We calculate the densities of states near the Fermi level of 19 crystals that contain silicon with rSCAN, using GPAW, and collect the results in the table below. Before these calculations, another method, PBEsol, relaxed the structures. The formula alone fixes the mean atomic mass, so this column does not come from the calculations.

| crystal | structure | mean atomic mass (u) | DOS within 0.2 eV of the Fermi level (states/eV per atom) |
|---|---|---|---|
| CoSi2 | fluorite | 38.37 | 0.32 |
| MoSi2 | I4/mmm | 50.71 | 0.07 |
| Si3C | P3m1 | 24.07 | 0.22 |
| HfSi2SnC2 | P3m1 | 62.90 | 0.34 |
| Pt2Si3 | P6_3/mmc | 94.88 | 0.25 |
| TiCoSi | P-62m | 44.96 | 0.65 |
| VRuSi | half-Heusler | 60.03 | 1.42 |
| TaSi2 | I4/mmm | 79.04 | 0.26 |
| TiPd2IrSi4 | Pm | 70.66 | 0.25 |
| PtSi | P2_13 | 111.58 | 0.20 |
| WSiGe | I4mm | 94.85 | 0.11 |
| TiIrRu2Si4 | Pm | 69.32 | 0.39 |
| TaSiC2 | P6_3mc | 58.26 | 0.32 |
| Fe4Si3Pb | R3 | 64.35 | 0.70 |
| HfSi | Cmmm | 103.29 | 0.37 |
| MoSiGe | I4mm | 65.55 | 0.09 |
| LaCu2Si2 | I4/mmm | 64.43 | 0.27 |
| Ta3NiSi4 | Pm | 89.24 | 0.41 |
| YNi2SiB2 | I4/mmm | 42.67 | 0.31 |

The mean atomic mass goes up and down with no clear dependence on the density of states near the Fermi level. Of all entries, VRuSi shows the highest density of states near the Fermi level (1.42 states/eV per atom) and MoSi2 the lowest (0.07 states/eV per atom). Whether all of these crystals can be made is a question these calculations do not answer. Some exist only on paper.